### Films with (110) faces: electron affinity, minimum direct gap and ionisation energy

Here we compare 9 films with (110) faces by their electron affinity, minimum direct gap and ionisation energy. Every value comes from a vdW-DF-cx calculation in SIESTA 5.4.2. All calculations start from crystal structures that PBEsol has already relaxed.

| crystal | crystal structure | film | electron affinity (eV) | minimum direct gap (eV) | ionisation energy (eV) |
|---|---|---|---|---|---|
| SiGeO4(110) | C222_1 | 5.0 Å | 4.00 | 4.5 | 8.42 |
| ZrHfO4(110) | I4_1/a | 3.6 Å | 2.37 | 3.7 | 6.01 |
| Cs2SnCl6(110) | Fm-3m | 14.6 Å | 4.51 | 2.6 | 7.08 |
| Ge2N2O(110) | Cmc2_1 | 9.8 Å | 4.57 | 2.1 | 6.53 |
| HfSiO4(110) | F-43m | 8.7 Å | 4.85 | 0.8 | 5.67 |
| SnPb4Se5(110) | I4/mmm | 12.1 Å | 3.46 | 0.8 | 4.25 |
| BPC2(110) | P222_1 | 14.3 Å | 4.70 | 0.4 | 5.13 |
| Y2Sc3N5(110) | I4/mmm | 4.7 Å | 2.42 | 0.4 | 2.82 |
| BaLi4P2(110) | I4_1/amd | 8.2 Å | 2.62 | 0.2 | 2.86 |

The largest minimum direct gap belongs to SiGeO4(110) (4.5 eV) and the smallest to BaLi4P2(110) (0.2 eV). Crystals with a larger minimum direct gap mostly have a higher ionisation energy as well. With a minimum direct gap of 3.7 eV, ZrHfO4(110) outranks Cs2SnCl6(110) at 2.6 eV. Its ionisation energy, however, comes out lower: 6.01 eV for ZrHfO4(110) against 7.08 eV for Cs2SnCl6(110). The mean minimum direct gap reaches 2.8 eV in the 4 crystals that contain oxygen and 0.9 eV in the remaining crystals.